### Formation energy, net spin moment per atom, mean nearest-neighbour distance and density computed for a set of crystals that contain cobalt

We calculated formation energy, net spin moment per atom, mean nearest-neighbour distance and density for 13 crystals that contain cobalt. All values come from PBEsol calculations carried out in VASP 6.6.1.

<table>
<tr><th>crystal</th><th>formation energy (eV/atom)</th><th>net moment per atom (μB)</th><th>mean nearest-neighbour distance (Å)</th><th>density (g/cm³)</th></tr>
<tr><td>La2FeCoO6 (C2/c)</td><td>-2.453</td><td>0.44</td><td>2.0140</td><td>7.3</td></tr>
<tr><td>Co3InN (Pm-3m)</td><td>-0.163</td><td>0.52</td><td>2.0529</td><td>9.3</td></tr>
<tr><td>CoNi3B2 (Fmm2)</td><td>-0.329</td><td>0.11</td><td>2.1005</td><td>8.4</td></tr>
<tr><td>Co2Si (Pnma)</td><td>-0.545</td><td>0.15</td><td>2.2810</td><td>7.9</td></tr>
<tr><td>NbCoNiSi2 (I-4m2)</td><td>-0.634</td><td>0.05</td><td>2.3298</td><td>7.1</td></tr>
<tr><td>Co9Cu5 (Amm2)</td><td>0.116</td><td>1.01</td><td>2.4373</td><td>9.4</td></tr>
<tr><td>Fe5Co3NiPt (P4mm)</td><td>-0.019</td><td>1.95</td><td>2.4416</td><td>10.3</td></tr>
<tr><td>MnAl5Co2Ni2 (P4/mmm)</td><td>-0.570</td><td>0.17</td><td>2.4647</td><td>6.0</td></tr>
<tr><td>CoCuRu2 (Pmm2)</td><td>0.236</td><td>0.40</td><td>2.5527</td><td>11.0</td></tr>
<tr><td>CoCu2Ag3Sn2 (R3m)</td><td>0.180</td><td>0.16</td><td>2.6879</td><td>9.7</td></tr>
<tr><td>ZnCoTe2 (P4/mmm)</td><td>0.082</td><td>0.00</td><td>2.7116</td><td>7.9</td></tr>
<tr><td>CoAg3 (Imm2)</td><td>0.328</td><td>0.40</td><td>2.7223</td><td>10.4</td></tr>
<tr><td>AlCoAg2 (R-3m)</td><td>0.213</td><td>0.43</td><td>2.7232</td><td>8.4</td></tr>
</table>

The largest mean nearest-neighbour distance in the table belongs to AlCoAg2 (2.7232 Å), the smallest to La2FeCoO6 (2.0140 Å). Crystals with a larger mean nearest-neighbour distance tend to have a higher formation energy as well, though not in every case. The comparison of NbCoNiSi2 with Co3InN runs against the tendency: the mean nearest-neighbour distance of NbCoNiSi2 is larger (2.3298 Å against 2.0529 Å), whereas its formation energy is lower (-0.634 eV/atom against -0.163 eV/atom). The comparison of MnAl5Co2Ni2 with CoNi3B2 also runs against the tendency. The mean nearest-neighbour distance of MnAl5Co2Ni2 is larger (2.4647 Å versus 2.1005 Å), but its formation energy is lower (-0.570 eV/atom versus -0.329 eV/atom).

The calculations describe the crystals as given, but they cannot show whether each one can be made, and some have so far existed only on paper.